SIESTA calculations with PBE give the minimum direct gap and formation energy of the 11 crystals of space group R-3m listed here. The column of mean atomic mass follows directly from each formula.

| crystal | minimum direct gap (eV) | mean atomic mass (u) | formation energy (eV/atom) |
|---|---|---|---|
| Zr3Hf2O10 | 3.590 | 52.71 | -3.4575 |
| SrCa3O4 | 3.761 | 33.98 | -3.0893 |
| Mg8ZnCdO10 | 2.281 | 26.61 | -2.5421 |
| Ca2AsF | 0.842 | 43.52 | -2.0648 |
| Cs4TiGeCl12 | 2.241 | 59.86 | -1.8636 |
| SrCd3O4 | 0.578 | 61.11 | -1.6503 |
| Rb2Sn2O3 | 1.302 | 65.19 | -1.4334 |
| Na3Ag2Cl5 | 2.851 | 46.20 | -1.3651 |
| Hf3Si3N8 | 1.837 | 52.27 | -1.2101 |
| TlSbTe2 | 0.233 | 145.34 | -0.2449 |
| Ga3In2N5 | 0.664 | 50.88 | 0.0341 |

Minimum direct gap and formation energy tend to move in opposite directions across the table. Counter to this, the formation energy of Na3Ag2Cl5 (-1.3651 eV/atom) is higher than that of Ca2AsF (-2.0648 eV/atom), although Na3Ag2Cl5 has the larger minimum direct gap (2.851 eV against 0.842 eV). SrCa3O4 has the largest minimum direct gap (3.761 eV), TlSbTe2 the smallest (0.233 eV).